The table lists the band gap and formation energy of 10 crystals of space group Cm, calculated with PBEsol in Quantum ESPRESSO 7.5. Of the listed quantities, the mean atomic mass is the one that does not depend on the calculations, since the formula determines it.

```
crystal        band gap (eV)  formation energy (eV/atom)  mean atomic mass (u)
Zn2Al3InO8              1.46                      −2.191                 32.47
Cs2IBrO6                3.08                      −0.914                 56.86
Mg5PbSe4S2              1.48                      −1.093                 59.06
Zr4Se3S5                0.00                      −1.492                 63.51
Ga2BiN3                 0.58                       0.005                 65.07
Ga3In3SbAs2P3           0.00                      −0.171                 76.51
Ta3NbC5                 0.00                      −0.138                 77.31
Ni3Sn2Bi2               0.00                      −0.129                118.78
Cd4HgTe5                0.30                      −0.318                128.82
ZnCd3Hg4Te8             0.00                      −0.234                139.11
```

As a tendency, a higher mean atomic mass goes with a smaller band gap. A few crystals may depart from it. Not every pair follows the tendency. Cd4HgTe5 has the higher mean atomic mass (128.82 u, compared with 63.51 u for Zr4Se3S5), yet its band gap is larger (0.30 eV, compared with 0.00 eV).